**Change in volume per atom and density of states near the Fermi level of point defects in crystals that contain vanadium**

Calculations with r2SCAN in the unnamed code provide the change in volume per atom and density of states near the Fermi level of 7 point defects in crystals that contain vanadium, which are given in the table below.

<table>
<tr><th>crystal</th><th>crystal structure</th><th>defect</th><th>change in volume (%)</th><th>DOS within 0.4 eV of the Fermi level (states/eV per atom)</th></tr>
<tr><td>Ti2Ta2VC5</td><td>R-3m</td><td>25% Pb</td><td>5.70</td><td>0.3</td></tr>
<tr><td>V</td><td>bcc</td><td>6.25% Ti</td><td>1.57</td><td>1.6</td></tr>
<tr><td>VC</td><td>rock salt</td><td>6.25% Ti</td><td>0.79</td><td>0.5</td></tr>
<tr><td>VO2</td><td>P4_2/mnm</td><td>Fe-doped, cell of 24 atoms</td><td>0.52</td><td>0.4</td></tr>
<tr><td>V3Ir</td><td>Pm-3n</td><td>25% Pt</td><td>0.43</td><td>0.8</td></tr>
<tr><td>NbVO4</td><td>I4_1md</td><td>25% W</td><td>-0.33</td><td>0.2</td></tr>
<tr><td>V3Si</td><td>Pm-3n</td><td>Mn-doped, cell of 32 atoms</td><td>-0.96</td><td>1.1</td></tr>
</table>

The density of states near the Fermi level does not follow the change in volume per atom in any evident way here. The change in volume per atom is largest for Ti2Ta2VC5 with 25% Pb, at 5.70 %, and smallest for Mn-doped V3Si, at -0.96 %.